Here 11 crystals of four elements are set side by side by their Young's modulus and refractive index. Every value was computed with PBEsol using the unnamed code.

| crystal | structure | Young's modulus (GPa) | long-wavelength refractive index |
|---|---|---|---|
| AlGaInP3 | Cm | 108.09 | 3.16 |
| Bi4IBr3O4 | Pm | 48.97 | 2.67 |
| ZrTi2Pb3O9 | Pmm2 | 110.28 | 2.57 |
| ThNaCuS3 | Cmcm | 47.07 | 2.53 |
| SrMgTi2O6 | Fm-3m | 269.92 | 2.52 |
| Sc2InCu3O6 | C2/m | 111.60 | 2.42 |
| Mg2Cd2Se3S | Cm | 41.26 | 2.39 |
| Mg2Zn2CdS5 | Imm2 | 61.44 | 2.29 |
| CsK3Tl4O4 | P1 | 29.62 | 2.27 |
| LiTaCu2S4 | P-42m | 38.00 | 2.24 |
| LiTaTeO6 | Imma | 201.69 | 1.98 |

Knowing the Young's modulus of a crystal here says little about its refractive index, as the two do not follow each other in any clear way. At one end of the range stands AlGaInP3, whose refractive index of 3.16 is the highest here. At the other end is LiTaTeO6, with 1.98.

Calculations of this kind cannot tell whether all of these crystals can actually be made, and some of them exist only on paper.